## Mean nearest-neighbour distance and density of crystals of space group Cmmm

The table listed the mean nearest-neighbour distance and density of 10 crystals of space group Cmmm, calculated with SevenNet-0 in SevenNet. Unlike the other columns, the mean atomic mass was derived from the formula rather than calculated.

| crystal | mean atomic mass (u) | mean nearest-neighbour distance (Å) | density (g/cm³) |
|---|---|---|---|
| MgZnF4 | 28 | 2.0278 | 3.89 |
| Nb3VO8 | 38 | 2.0278 | 5.21 |
| RbNb2O5 | 44 | 2.1362 | 5.45 |
| NbInO4 | 45 | 2.0348 | 5.83 |
| Ge3SnO8 | 39 | 1.9276 | 6.16 |
| SiSn3O8 | 43 | 1.9272 | 6.24 |
| Ba3ZrNb2O9 | 56 | 2.2448 | 6.28 |
| Sb4TeSO4 | 71 | 2.4605 | 6.63 |
| SnPb3S4 | 109 | 2.9770 | 6.78 |
| Hf3O8 | 60 | 2.0864 | 7.12 |

The table showed a tendency for crystals of higher density to have a higher mean atomic mass. The tendency did not hold for Ge3SnO8 and RbNb2O5. With a higher density (6.16 g/cm³ against 5.45 g/cm³), Ge3SnO8 nevertheless had the lower mean atomic mass of the two (39 u against 44 u).

The lower density of RbNb2O5 compared with Ge3SnO8 came from the larger volume per atom of RbNb2O5, 13.385 Å³ against 10.444 Å³. This outweighed its heavier atoms. Hf3O8 showed the highest density in the table (7.12 g/cm³), while the lowest density, 3.89 g/cm³, was found for MgZnF4.